Computed density, Fermi velocity and density of states near the Fermi level across crystals that contain scandium

Each of the 9 crystals that contain scandium in the table was calculated with r2SCAN+SOC in the unnamed plane-wave code, and the rows give the resulting density, Fermi velocity and density of states near the Fermi level.

```json
[
  {"crystal": "ScS", "structure": "rock salt", "density (g/cm³)": 3.619, "mean Fermi velocity (×10⁵ m/s)": 7.468, "DOS within 0.2 eV of the Fermi level (states/eV per atom)": 0.5},
  {"crystal": "ScSe", "structure": "rock salt", "density (g/cm³)": 5.054, "mean Fermi velocity (×10⁵ m/s)": 6.602, "DOS within 0.2 eV of the Fermi level (states/eV per atom)": 0.6},
  {"crystal": "ScGa2Ru", "structure": "Heusler", "density (g/cm³)": 7.758, "mean Fermi velocity (×10⁵ m/s)": 5.680, "DOS within 0.2 eV of the Fermi level (states/eV per atom)": 0.4},
  {"crystal": "ScTe", "structure": "rock salt", "density (g/cm³)": 5.619, "mean Fermi velocity (×10⁵ m/s)": 5.599, "DOS within 0.2 eV of the Fermi level (states/eV per atom)": 0.8},
  {"crystal": "ScCu3", "structure": "I4/mmm", "density (g/cm³)": 7.049, "mean Fermi velocity (×10⁵ m/s)": 5.420, "DOS within 0.2 eV of the Fermi level (states/eV per atom)": 0.4},
  {"crystal": "ScRuGe2", "structure": "Heusler", "density (g/cm³)": 7.654, "mean Fermi velocity (×10⁵ m/s)": 4.545, "DOS within 0.2 eV of the Fermi level (states/eV per atom)": 0.5},
  {"crystal": "LiScAuSn", "structure": "F-43m", "density (g/cm³)": 8.296, "mean Fermi velocity (×10⁵ m/s)": 4.389, "DOS within 0.2 eV of the Fermi level (states/eV per atom)": 0.5},
  {"crystal": "ScZn2Ru", "structure": "Heusler", "density (g/cm³)": 7.603, "mean Fermi velocity (×10⁵ m/s)": 3.700, "DOS within 0.2 eV of the Fermi level (states/eV per atom)": 1.0},
  {"crystal": "ScCd2Ru", "structure": "Heusler", "density (g/cm³)": 8.466, "mean Fermi velocity (×10⁵ m/s)": 3.326, "DOS within 0.2 eV of the Fermi level (states/eV per atom)": 1.1}
]
```

The density and the Fermi velocity move mostly in opposite directions: a higher density usually goes with a lower Fermi velocity. Compare ScGa2Ru with ScCu3: although ScGa2Ru has the higher density, 7.758 g/cm³ as opposed to 7.049 g/cm³, its Fermi velocity (5.680 ×10⁵ m/s) is higher than that of ScCu3 (5.420 ×10⁵ m/s).